Overview of change in volume per atom and substitution energy for point defects in crystals that contain antimony

This page gives calculated change in volume per atom and substitution energy for 16 point defects in crystals that contain antimony. The calculations were done in CP2K 2026.2 at the PBE level.

| crystal | crystal structure | defect | change in volume (%) | substitution energy (eV) |
|---|---|---|---|---|
| La4BiSb3 | Pm-3m | Te-doped, cell of 32 atoms | -0.7 | -1.335 |
| AuSb2 | Pa-3 | Pt-doped, cell of 24 atoms | -1.2 | -0.957 |
| Cu3SbSe4 | I-42m | Ge-doped, cell of 32 atoms | -1.9 | -0.621 |
| Al3SbAs2 | I-4m2 | S-doped, cell of 30 atoms | -2.6 | -0.494 |
| CaZn2Sb2 | P-3m1 | Sr-doped, cell of 30 atoms | 1.2 | -0.120 |
| GaInSb2 | P-4m2 | Zn-doped, cell of 32 atoms | -0.4 | 0.278 |
| KHgSb | P-6m2 | Ag-doped, cell of 24 atoms | -1.1 | 0.289 |
| Ga3Sb2As | P3m1 | Zn-doped, cell of 24 atoms | -0.7 | 0.361 |
| Al4SbAs3 | Pmm2 | Te-doped, cell of 32 atoms | -0.1 | 0.504 |
| GaInSbAs | P3m1 | Sn-doped, cell of 36 atoms | 0.0 | 0.729 |
| Al2GaInSb4 | Pm | Hg-doped, cell of 32 atoms | 0.8 | 0.861 |
| Al2SbAs | P-4m2 | Te-doped, cell of 32 atoms | 2.0 | 0.985 |
| Al2SbP | R3m | Sn-doped, cell of 28 atoms | -0.1 | 1.155 |
| LaPtSb | half-Heusler | Cd-doped, cell of 24 atoms | 0.5 | 1.651 |
| LaSbTe | Cmme | Nb-doped, +0.8% biaxial strain in the (110) plane, cell of 24 atoms | -0.4 | 3.380 |
| K2NbSbO6 | Fm-3m | Sn-doped, cell of 40 atoms | 1.4 | 7.021 |

Sn-doped K2NbSbO6 comes out with the highest substitution energy, at 7.021 eV, while Te-doped La4BiSb3 has the lowest substitution energy, at -1.335 eV. On the whole, the substitution energy and the change in volume per atom go up together: a higher substitution energy tends to come with a larger change in volume per atom. The trend breaks for Nb-doped LaSbTe and Sr-doped CaZn2Sb2. Nb-doped LaSbTe has a substitution energy of 3.380 eV and Sr-doped CaZn2Sb2 one of -0.120 eV, yet the change in volume per atom is -0.4 % for Nb-doped LaSbTe and 1.2 % for Sr-doped CaZn2Sb2, so smaller for Nb-doped LaSbTe.